**A comparison of crystals of space group F222 that contain silicon by lattice parameter a and shear modulus**

In the table I have put together the lattice parameter a and shear modulus of 8 crystals of space group F222 that contain silicon. I calculated every value myself in SevenNet at the SevenNet-l3i5 level.

```
crystal,a (Å),shear modulus (GPa)
VSiGe,4.650,78.2
TiWSi2Ge2,4.759,67.9
TiVSi4,4.648,67.1
HfTiSi4,4.943,63.3
TiNbSi4,4.826,69.2
MoSiGe,4.677,62.5
TiVSi2Ge2,4.786,71.5
TiTaSi2Ge2,4.937,78.1
```

I found the largest lattice parameter a for HfTiSi4, at 4.943 Å, while the smallest belongs to TiVSi4, at 4.648 Å. For these crystals, knowing the lattice parameter a does not tell me much about the shear modulus. The mean lattice parameter a is 4.695 Å among the 3 crystals that contain vanadium and 4.828 Å among those that do not.